For 6 point defects in crystals that contain selenium we have calculated the maximum gap near the Fermi level and distance to the site's neighbours with optPBE-vdW, and the runs were done in VASP. The results are tabulated below.

```json
[
  {"crystal": "Cu2ZnSnSe4", "crystal structure": "I-42m", "defect": "Ga-doped, cell of 40 atoms", "max. gap near the Fermi level (eV)": 0.3, "mean distance to neighbours (Å)": 2.50},
  {"crystal": "Mg2GaCuSe4", "crystal structure": "I-42m", "defect": "As-doped, cell of 40 atoms", "max. gap near the Fermi level (eV)": 0.8, "mean distance to neighbours (Å)": 2.51},
  {"crystal": "SnSe2", "crystal structure": "CdI2 type", "defect": "Si-doped, cell of 27 atoms", "max. gap near the Fermi level (eV)": 0.4, "mean distance to neighbours (Å)": 2.56},
  {"crystal": "ZrSe2", "crystal structure": "CdI2 type", "defect": "Au-doped, cell of 27 atoms", "max. gap near the Fermi level (eV)": 0.3, "mean distance to neighbours (Å)": 2.73},
  {"crystal": "WMo2Te4Se2", "crystal structure": "P-6m2", "defect": "Sb-doped, cell of 36 atoms", "max. gap near the Fermi level (eV)": 0.2, "mean distance to neighbours (Å)": 2.77},
  {"crystal": "Mo4Se7S", "crystal structure": "R3m", "defect": "I-doped, cell of 24 atoms", "max. gap near the Fermi level (eV)": 0.7, "mean distance to neighbours (Å)": 2.85}
]
```

In this table there is no clear relation between maximum gap near the Fermi level and distance to the site's neighbours. For distance to the site's neighbours, the extremes are I-doped Mo4Se7S at 2.85 Å and Ga-doped Cu2ZnSnSe4 at 2.50 Å, the former being the largest and the latter the smallest in the set.